## Crystals of three elements, Debye temperature, bulk modulus, electron mean free path at 300 K and longitudinal speed of sound

For 16 crystals of three elements I computed the Debye temperature, bulk modulus, electron mean free path at 300 K and longitudinal speed of sound using PBEsol as implemented in the unnamed code. The values are collected below.

\begin{tabular}{lrrrrr}
\hline
crystal & structure & elastic Debye temperature (K) & bulk modulus (GPa) & electron mean free path at 300 K (nm) & longitudinal speed of sound (km/s) \\
\hline
ZrHf3N4 & Pm-3m & 536.0 & 281.78 & 6 & 6.38 \\
TiMo3N4 & P-6m2 & 808.6 & 353.70 & 3 & 8.87 \\
VWC & Pmn2\_1 & 550.0 & 306.00 & 6 & 6.65 \\
ZrNbC2 & P4/nmm & 749.8 & 274.61 & 4 & 8.57 \\
HfTiN & Pmn2\_1 & 465.6 & 204.03 & 5 & 5.98 \\
TaV2Ge6 & C222 & 475.2 & 154.84 & 3 & 5.84 \\
HfTaAl4 & F-43m & 450.9 & 139.69 & 9 & 5.78 \\
TiTaAl4 & Amm2 & 501.5 & 129.81 & 9 & 6.41 \\
TiNbC2 & P4/mmm & 876.0 & 296.23 & 6 & 9.53 \\
ScTiN2 & P4/mmm & 943.3 & 253.74 & 6 & 10.13 \\
TiNiSi4 & R-3m & 596.8 & 142.30 & 8 & 7.72 \\
V2Si3Ge & Amm2 & 685.9 & 174.76 & 11 & 7.98 \\
TiAlCu2 & P4mm & 380.9 & 139.48 & 6 & 5.66 \\
TaW2Mo3 & P4/mmm & 399.9 & 284.09 & 19 & 5.61 \\
WSiGe & P4/nmm & 530.1 & 208.34 & 27 & 6.25 \\
Hf2PC & P-3m1 & 363.9 & 185.60 & 2 & 5.11 \\
\hline
\end{tabular}

I see no clear relation between the electron mean free path at 300 K and the bulk modulus in this table. The 3 crystals that contain tungsten have a mean electron mean free path at 300 K of 17 nm, the others one of 6 nm.